**Densities of states near the Fermi level of crystals that contain aluminium**

This table covers 14 crystals that contain aluminium. Its columns give the densities of states near the Fermi level. The numbers come from PBEsol calculations run in VASP 6.6.1. The crystal structures were relaxed before these calculations. This was done with another method, LDA. The mean atomic mass was not computed by the program. It is simply worked out from the formula.

| crystal | structure | DOS within 0.2 eV of the Fermi level (states/eV per atom) | mean atomic mass (u) |
|---|---|---|---|
| Al4GeC2 | R3m | 0.263 | 29.2 |
| Al6CoCuMo | I4mm | 0.448 | 42.3 |
| Al5Ag | P2/m | 0.362 | 40.5 |
| Al2CuAg | P4mm | 0.365 | 56.3 |
| La2AlRuO6 | P4/mmm | 0.286 | 50.2 |
| TiNbAl6 | C2/m | 0.323 | 37.8 |
| Ti5Al2C3 | R-3m | 0.301 | 32.9 |
| Al6CuIrMo | I4mm | 0.405 | 57.1 |
| AlNi | P6/mmm | 0.370 | 42.8 |
| NbAl6Mo | C2/m | 0.413 | 43.8 |
| La2AlGaAg4 | R-3m | 0.401 | 100.8 |
| AlSiGeO6 | P2 | 0.764 | 24.9 |
| NbAl6Co | C2/m | 0.433 | 39.2 |
| AlInSbN | R3m | 0.251 | 69.4 |

The density of states near the Fermi level is highest for AlSiGeO6. Its value is 0.764 states/eV per atom. The density of states near the Fermi level is lowest for AlInSbN. Its value is 0.251 states/eV per atom. The density of states near the Fermi level does not rise or fall in any clear way with the mean atomic mass. For these crystals, the two seem unrelated.